## Screening crystals that contain arsenic by c-axis product of resistivity and mean free path and formation energy

The c-axis product of resistivity and mean free path and formation energy shown below for 10 crystals that contain arsenic were calculated with PBEsol, with every run done in the unnamed plane-wave code.

| crystal | structure | c-axis product of resistivity and mean free path (×10⁻¹⁶ Ω m²) | formation energy (eV/atom) |
|---|---|---|---|
| Sc2AsO | R-3m | 16.0 | -2.032 |
| ZrAs | R3m | 71.3 | -1.187 |
| HfTiAsC | P3m1 | 17.5 | -0.788 |
| BaPd2As2 | I4/mmm | 11.0 | -0.784 |
| BaNi2As2 | I4/mmm | 22.5 | -0.696 |
| TaAs | WC type | 46.7 | -0.609 |
| MoSiAs | P4/nmm | 12.4 | -0.337 |
| CoAs | NiAs type | 9.9 | -0.326 |
| TaWMoAs3 | R3 | 8.9 | -0.267 |
| Mo2SbAs | P-6m2 | 10.9 | -0.026 |

There is a general trend for the formation energy to fall as the c-axis product of resistivity and mean free path rises, although it does not hold for every crystal. The trend has exceptions. TaAs has a larger c-axis product of resistivity and mean free path than Sc2AsO (46.7 ×10⁻¹⁶ Ω m² against 16.0 ×10⁻¹⁶ Ω m²), yet its formation energy, -0.609 eV/atom, is higher than that of Sc2AsO, -2.032 eV/atom. Of all the crystals in the table, ZrAs has the largest c-axis product of resistivity and mean free path (71.3 ×10⁻¹⁶ Ω m²) and TaWMoAs3 has the smallest c-axis product of resistivity and mean free path (8.9 ×10⁻¹⁶ Ω m²).